We calculated the maximum atomic spin moments of 7 crystals of space group R3 with PBEsol as implemented in ABINIT, and the table that follows reports the values obtained. No calculation was needed for the mean atomic mass, which is obtained directly from the chemical formula. These results say nothing about whether all of the crystals can be made, and some of them have so far existed only on paper.

| crystal | mean atomic mass (u) | max. spin moment of an atom (μB) |
|---|---|---|
| AlFeBi2O6 | 59.68 | 3.94 |
| AlFeBi2S6 | 69.31 | 3.48 |
| AlFeBi2Se6 | 97.46 | 3.37 |
| Fe4Si3Sn | 53.29 | 1.38 |
| Ti2AlGaO6 | 28.84 | 0.78 |
| TiAl3O6 | 22.48 | 0.77 |
| TiAl2GaO6 | 26.75 | 0.76 |

- On the whole, the mean atomic mass is higher where the maximum atomic spin moment is larger, even if not every pair of crystals follows this pattern.
- Not all crystals follow the trend, as AlFeBi2O6 and AlFeBi2Se6 show. The maximum atomic spin moment is larger for AlFeBi2O6 (3.94 μB versus 3.37 μB), but the mean atomic mass of AlFeBi2O6, 59.68 u, is lower than that of AlFeBi2Se6, 97.46 u.
- The series AlFeBi2O6 3.94 μB, AlFeBi2S6 3.48 μB, AlFeBi2Se6 3.37 μB differs only in one element, which moves down a group of the periodic table, and the maximum atomic spin moment drops with every step.